Computed formation energy and minimum direct gap of crystals that contain arsenic

For 17 crystals that contain arsenic, the formation energy and minimum direct gap were obtained from MS2 calculations carried out in VASP, and the results are compiled below.

| crystal | formation energy (eV/atom) | minimum direct gap (eV) |
|---|---|---|
| CdAs2 (I4_122) | −0.0666 | 1.12 |
| AlGaAsP (R3m) | −0.5126 | 1.70 |
| Al3Ga2Sb4As (Imm2) | −0.2359 | 0.87 |
| Al3InAsP3 (Pmm2) | −0.5721 | 1.87 |
| Al3SbAsP (Cm) | −0.4923 | 1.16 |
| In2AsP (R3m) | −0.2144 | 0.41 |
| Al3Ga2AsP4 (Imm2) | −0.5922 | 1.92 |
| CaAs2C (R-3m) | 0.2712 | 0.92 |
| Ga2AsP (R3m) | −0.3844 | 1.50 |
| Al2InSb2As (P3m1) | −0.2080 | 0.23 |
| AlIn2As3 (I-4m2) | −0.3367 | 0.73 |
| Li2TaAsO6 (P4/m) | −2.0916 | 2.10 |
| AlGaBiAs (I2_12_12_1) | −0.1672 | 0.27 |
| AlGaSbAs (I2_12_12_1) | −0.3063 | 1.15 |
| Ga3SbAsP (Cm) | −0.2698 | 0.77 |
| AlGa2Sb2As (Imm2) | −0.2254 | 0.54 |
| In4AsP3 (P-43m) | −0.2140 | 0.73 |

- A broad inverse correlation between minimum direct gap and formation energy is observed, with a larger minimum direct gap mostly going together with a lower formation energy.
- This tendency is not followed by CdAs2 and AlGa2Sb2As. Although the minimum direct gap of CdAs2 is larger (1.12 eV against 0.54 eV), its formation energy of −0.0666 eV/atom is higher than the −0.2254 eV/atom of AlGa2Sb2As.
- Among the crystals listed, Li2TaAsO6 exhibits the largest minimum direct gap, at 2.10 eV, while Al2InSb2As exhibits the smallest, at 0.23 eV.